For 8 crystals that contain sulfur we calculated the band gap and effective electron mass with PBE+D3(BJ), using VASP, and the results are collected in the following table. The calculations start from structures that had already been relaxed with PBEsol. The mean atomic mass in the table is not a result of the calculations. It follows directly from the formula.

```
crystal           mean atomic mass (u)  band gap (eV)  electron mass (mₑ)
Ag8SO3 (F-43m)                    78.6            0.4                0.45
Zn5CdTeSeS4 (Cm)                  64.5            1.0                0.14
GeSeS (P1)                        61.2            1.8                0.75
GeSeS (Pc)                        61.2            1.8                0.64
GeSnSeS3 (P1)                     61.1            1.8                0.31
GeSnS4 (I-4)                      53.3            2.1                0.36
ZnHgSeSO8 (Pm)                    42.1            1.9                0.37
Li3AlGa2SO5 (P1)                  24.9            3.2                0.40
```

For these crystals, the mean atomic mass and the effective electron mass seem to vary independently of each other.